### Defect formation energy, density of states near the Fermi level, outward shift of the neighbours and maximum shift of a host atom of point defects in crystals that contain selenium

The defect formation energy, density of states near the Fermi level, outward shift of the neighbours and maximum shift of a host atom of 11 point defects in crystals that contain selenium are tabulated below. I obtained them from calculations with rev-vdW-DF2, carried out in Quantum ESPRESSO.

| crystal | crystal structure | defect | defect formation energy (eV) | DOS within 0.4 eV of the Fermi level (states/eV per atom) | mean outward shift of neighbours (Å) | max. shift of a host atom (Å) |
|---|---|---|---|---|---|---|
| NbMoSe4 | P-6m2 | Nb vacancy, cell of 23 atoms | 4.1 | 0.3 | 0.01 | 0.08 |
| NbW2MoSe8 | P-6m2 | Se-on-W antisite, cell of 36 atoms | 4.3 | 0.3 | 0.14 | 0.21 |
| Hf2TeSeS2 | Pm | S vacancy (site 1 of 2), cell of 23 atoms | 4.1 | 0.4 | 0.37 | 0.37 |
| TiWSe4 | P-6m2 | Se vacancy (next to 3 W), cell of 23 atoms | 3.5 | 0.4 | -0.06 | 0.08 |
| ZrPtSe3S | P3m1 | Zr vacancy, cell of 23 atoms | 6.6 | 0.4 | -0.03 | 0.08 |
| TiMoTe2Se2 | P-6m2 | Te vacancy, cell of 23 atoms | 1.4 | 0.4 | 0.29 | 0.60 |
| TiMo3Te6Se2 | P3m1 | Se vacancy (next to 3 Mo), cell of 35 atoms | 3.2 | 0.4 | 0.37 | 0.57 |
| NbMoSe2S2 | P-6m2 | S-on-Se antisite, cell of 24 atoms | -0.5 | 0.5 | -0.02 | 0.02 |
| TaMoSe4 | P-6m2 | Se vacancy (next to 3 Mo), cell of 23 atoms | 3.3 | 0.5 | -0.03 | 0.04 |
| TaWSe4 | P-6m2 | W-on-Se antisite (next to 3 W), cell of 24 atoms | 5.0 | 0.5 | -0.19 | 0.20 |
| NbWTe2Se2 | P3m1 | W vacancy, cell of 23 atoms | 2.8 | 0.7 | 0.02 | 0.37 |

Crystals with a larger maximum shift of a host atom tend to have a larger outward shift of the neighbours as well, though not in every case. Not every crystal fits. Compared with the S-on-Se antisite in NbMoSe2S2, the W-on-Se antisite in TaWSe4 has a larger maximum shift of a host atom (0.20 Å versus 0.02 Å) but a smaller outward shift of the neighbours (-0.19 Å versus -0.02 Å). Averaged over the 4 crystals that contain tellurium, the maximum shift of a host atom is 0.48 Å, against 0.10 Å for the rest. I treat the defects as neutral, with energies for exchanging atoms with the pure elements.